### Tabulated distance to the site's neighbours, change in volume per atom and substitution energy of point defects in crystals that contain sodium

Listed below are 6 point defects in crystals that contain sodium together with their distance to the site's neighbours, change in volume per atom and substitution energy. These values were obtained from SevenNet-0+D3(BJ) calculations in SevenNet 0.13.0.

| crystal | crystal structure | defect | mean distance to neighbours (Å) | change in volume (%) | substitution energy (eV) |
|---|---|---|---|---|---|
| NaYC2O6 | C2 | B-doped, cell of 30 atoms | 1.38 | 0.9 | -1.0 |
| Na7Al3O8 | P-1 | Ga-doped, cell of 36 atoms | 1.87 | 0.9 | 2.8 |
| NaTi2BiO6 | C2/m | N-doped, cell of 30 atoms | 1.95 | -1.5 | 4.1 |
| NaLiNb2O6 | R3 | H-doped, cell of 40 atoms | 2.20 | -0.3 | 3.5 |
| Na4SeSO8 | F222 | F-doped, cell of 28 atoms | 2.20 | 2.0 | -0.7 |
| NaLiTaNbO6 | R3 | K-doped, cell of 40 atoms | 2.59 | 2.3 | 0.5 |

The largest change in volume per atom in the table belongs to K-doped NaLiTaNbO6 (2.3 %). The smallest belongs to N-doped NaTi2BiO6 (-1.5 %). As a rule, though not without exceptions, the crystals with the larger change in volume per atom are those with the lower substitution energy. This does not hold for K-doped NaLiTaNbO6 and B-doped NaYC2O6. The change in volume per atom is 2.3 % for K-doped NaLiTaNbO6 and 0.9 % for B-doped NaYC2O6, whereas the substitution energy is 0.5 eV for K-doped NaLiTaNbO6 and -1.0 eV for B-doped NaYC2O6, so that the substitution energy of K-doped NaLiTaNbO6 is higher.

The defects are neutral, and their energies refer to atoms exchanged with the pure elements.